The table below lists the maximum zone-centre phonon frequency without LO shift and band gap of 9 crystals that contain oxygen, calculated with r2SCAN in the unnamed plane-wave code.

| crystal | max. phonon at Γ, no LO shift (cm⁻¹) | band gap (eV) |
|---|---|---|
| CsBe2BO3F2 (R32) | 1297.6 | 6.674 |
| SiO2 (P4_12_12) | 1199.2 | 6.341 |
| Sr3Nb2O8 (R-3m) | 880.6 | 4.955 |
| SrSn2PbO6 (Fm-3m) | 821.3 | 2.236 |
| CaSnO3 (cubic perovskite) | 757.5 | 2.602 |
| Ba2ZrNbO6 (Fm-3m) | 745.5 | 0.000 |
| HfTiO4 (P4/mmm) | 716.1 | 1.710 |
| LaLuIn2O6 (R32) | 652.2 | 3.320 |
| InAgO2 (R-3m) | 611.6 | 0.727 |

In most cases, a crystal with a higher maximum zone-centre phonon frequency without LO shift also has a larger band gap, though this should be read as a tendency rather than a strict rule. SrSn2PbO6 is one case that doesn't fit. Its maximum zone-centre phonon frequency without LO shift of 821.3 cm⁻¹ is higher than the 652.2 cm⁻¹ of LaLuIn2O6. Its band gap of 2.236 eV is smaller than the 3.320 eV of LaLuIn2O6.